The table below gives the density of states near the Fermi level and change in volume per atom of 6 point defects in crystals that contain sulfur, which I calculated with PBEsol in GPAW.

\begin{tabular}{lrrrr}
\hline
crystal & crystal structure & defect & DOS within 0.4 eV of the Fermi level (states/eV per atom) & change in volume (\%) \\
\hline
Hf2S & P6\_3/mmc & Mo-doped, cell of 24 atoms & 0.572 & -1.708 \\
Re4As6S3 & R3m & V-doped, cell of 26 atoms & 0.297 & -0.125 \\
Co3S4 & Fd-3m & 16.7\% Ni & 0.557 & 0.617 \\
CuS2 & Pa-3 & Se-doped, cell of 24 atoms & 0.495 & 1.203 \\
LiTiS2 & P-3m1 & 25\% As & 0.456 & 3.633 \\
NiS2 & Pa-3 & 25\% Sn & 0.679 & 12.546 \\
\hline
\end{tabular}

Sorting by density of states near the Fermi level does not bring the change in volume per atom into any clear order. At the top end of change in volume per atom is NiS2 with 25% Sn with 12.546 %. At the bottom end is Mo-doped Hf2S with −1.708 %.